This table gives calculated density and volume per atom for 12 crystals of space group P3m1 that contain gold. All values come from PBE calculations that we run in VASP.

```
crystal      density (g/cm³)  volume per atom (Å³)
CsAu3SbCl                6.8                 35.73
CsAu3AsCl                6.9                 33.26
CsAu3PCl                 6.7                 32.76
AuSn2SbS5                5.4                 24.63
Y2MgAu2Sn                8.3                 23.92
In2Ag3Au3Sn             10.0                 23.32
Y2Au2GeSn                9.4                 22.58
InCuAu2Bi               11.9                 21.83
Ag2Au7Sn2Bi             14.0                 20.22
GaAu                    12.0                 18.45
InAuPd3Sn               11.8                 17.62
Co5Ag6Au                10.4                 15.13
```

- The volume per atom and the density mostly move in opposite directions: a larger volume per atom usually comes with a lower density.
- Ag2Au7Sn2Bi does not follow this trend. Its volume per atom is larger than that of Co5Ag6Au (20.22 Å³ against 15.13 Å³), but its density is higher (14.0 g/cm³ against 10.4 g/cm³).
- In Ag2Au7Sn2Bi each atom has more room than in Co5Ag6Au, but the atoms are heavier, at 170.08 u on average against 94.90 u. Density is mean atomic mass divided by volume per atom, so the greater mass makes Ag2Au7Sn2Bi the denser of the two.
- Of all the crystals here, CsAu3SbCl shows the largest volume per atom, at 35.73 Å³, while Co5Ag6Au shows the smallest volume per atom, at 15.13 Å³.
- We see a steady rise of the volume per atom along CsAu3PCl 32.76 Å³, CsAu3AsCl 33.26 Å³, CsAu3SbCl 35.73 Å³, where each step swaps one element for the next heavier member of its group.

Volumes from PBE usually come out slightly larger than measured ones, which makes the densities slightly too low.